### Crystals that contain tin: bulk modulus, volume per atom and transverse speed of sound

This section reports calculated values of the bulk modulus, volume per atom and transverse speed of sound for 18 crystals that contain tin. All calculations were carried out in MACE at the MACE-MPA-0 level.

```
crystal,structure,bulk modulus (GPa),volume per atom (Å³),transverse speed of sound (km/s)
Hf4SnO10,C2/m,247,10.950,3.3
SiGeSn2O8,Cmmm,206,10.648,4.4
HfGe2SnO8,I-4m2,191,11.865,3.3
FeNi6Sn,P4/mmm,187,12.002,3.1
Y4Hf2TiSnO14,C2/m,187,12.902,3.9
Zr4Zn3SnO12,Im-3,172,12.556,3.3
Ni6Cu2AuSn3,Immm,151,13.852,1.8
HfZn4SnO8,F-43m,144,12.035,2.7
Ba2ZrSnO6,P4/mmm,141,15.049,3.6
Si3SnC2,Cmc2_1,125,14.617,3.4
Ni2AgSn,Pmm2,118,14.970,1.9
YVNi2Sn2,R3m,92,19.482,2.3
NiAuSnSb,P3m1,88,20.665,1.8
SnPbBi2O6,R-3,69,17.078,1.9
NiAg11Sn3Sb,Pm,68,19.023,1.4
Si2Ge5Sn3,R3m,63,25.902,2.3
CoNiSn8,C222,62,22.953,1.7
SnPb3Te4,Pm-3m,38,34.755,1.7
```

Ordering the crystals by bulk modulus shows that the volume per atom mostly runs the other way. Those with a higher bulk modulus usually have a smaller volume per atom. The trend does not hold for all pairs. The bulk modulus of Y4Hf2TiSnO14 is higher than that of HfZn4SnO8 (187 GPa against 144 GPa), but its volume per atom is larger (12.902 Å³ against 12.035 Å³). YVNi2Sn2 and SnPbBi2O6 also depart from the tendency. The bulk modulus of YVNi2Sn2 is higher (92 GPa compared with 69 GPa), but its volume per atom is larger, at 19.482 Å³ against 17.078 Å³ for SnPbBi2O6. Among the entries, Hf4SnO10 has the highest bulk modulus, at 247 GPa, and SnPb3Te4 has the lowest bulk modulus, at 38 GPa. Averaged over the 4 crystals that contain hafnium, the bulk modulus is 192 GPa. The average for the other crystals is 113 GPa.